Results for crystals of the Cu3Au type: bulk modulus and lattice parameter a

Below are bulk modulus and lattice parameter a for 11 crystals of the Cu3Au type, as obtained from calculations with PET-OMAD-S in UPET 0.3.1.

```
crystal  bulk modulus (GPa)  a (Å)
Cd3Au                 76.17  4.240
Pd3Rh                209.64  3.850
ZnAu3                151.09  4.011
PdRu3                290.19  3.789
Au3As                128.97  4.114
HfZn3                 74.77  3.987
Ag3Pd                130.12  4.003
Mn3Fe                279.64  3.445
AgMo3                231.05  3.946
CuRh3                247.24  3.739
BaBi3                 45.17  5.060
```

- Crystals with a higher bulk modulus tend to have a smaller lattice parameter a.
- ZnAu3 and HfZn3 do not follow this tendency. ZnAu3 has the higher bulk modulus (151.09 GPa against 74.77 GPa), but its lattice parameter a is larger (4.011 Å against 3.987 Å).
- The highest bulk modulus in the table belongs to PdRu3 (290.19 GPa), the lowest to BaBi3 (45.17 GPa).